Here is what I got for 12 films that contain titanium. The table lists their maximum atomic spin moment and work function, all calculated with PBE in SIESTA 5.4.2. All geometries had been relaxed with PBEsol before I ran these calculations.

```
crystal	crystal structure	film	max. spin moment of an atom (μB)	work function (eV)
Ti3O5(001)	Cmcm	14.9 Å	0.0	3.0
TiNbO4(010)	Pnc2	7.0 Å	0.1	4.5
Ti2ZnAl(110)	–	9 Å, Al at the surface	0.5	4.4
TiNi2W(110)	P4/mmm	5.6 Å	0.6	3.6
TiCo2Sn(110)	Heusler	8.5 Å	0.7	4.0
TiVO4(100)	I-4m2	5.6 Å	0.8	4.6
Zr3Ti(10-10)	–	11 Å, Ti at the surface	1.2	3.3
TiAg2Au(110)	P4/mmm	4.8 Å	1.2	4.0
TiCo3(111)	Cu3Au type	10.2 Å	1.2	4.4
TiCrN2(110)	P4/mmm	8.3 Å	2.6	3.1
TiMnSb2(11-20)	–	8 Å, Ti at the surface	3.0	3.8
TiCrSe2(11-20)	P-3m1	5.4 Å	3.8	4.1
```

The maximum atomic spin moment ranges from 0.0 μB for Ti3O5(001) up to 3.8 μB for TiCrSe2(11-20). The maximum atomic spin moment tells you little about the work function in this table. I don't see a consistent pattern. I get a mean maximum atomic spin moment of 0.3 μB for the 3 crystals that contain oxygen and 1.6 μB for all others.